Using PySCF 2.15.1 and the PBE method, we computed the minimum direct gaps for 12 crystals of space group P3m1, and the table gathers them in one place. Before these calculations, each structure was relaxed with another method, PBEsol. Unlike the other columns, the mean atomic mass requires no calculation of the crystal. The formula alone fixes it.

```
crystal,minimum direct gap (eV),mean atomic mass (u)
AlBN2,5.1,16.45
Si3GeC4,3.4,25.62
Ga2InBN4,0.9,40.14
CsRbSnF6,5.5,50.12
CsRbHfF6,7.5,56.76
Al2GaAs3,1.2,58.08
GaAlAs2,1.0,61.64
AlGa2As3,0.7,65.20
LaLuO3,4.5,72.38
Cd3SeS2,0.7,80.05
Al2GaSb3,0.6,81.49
AgSbSe2,0.4,96.89
```

The minimum direct gap ranges from 0.4 eV for AgSbSe2 up to 7.5 eV for CsRbHfF6. Crystals with a higher mean atomic mass tend to have a smaller minimum direct gap. One exception is LaLuO3. Its mean atomic mass of 72.38 u is higher than the 40.14 u of Ga2InBN4, but its minimum direct gap, at 4.5 eV, is larger than that of Ga2InBN4, at 0.9 eV. If we separate the 5 crystals that contain gallium from the rest, the mean minimum direct gap comes to 0.9 eV for that group and 3.9 eV for the others.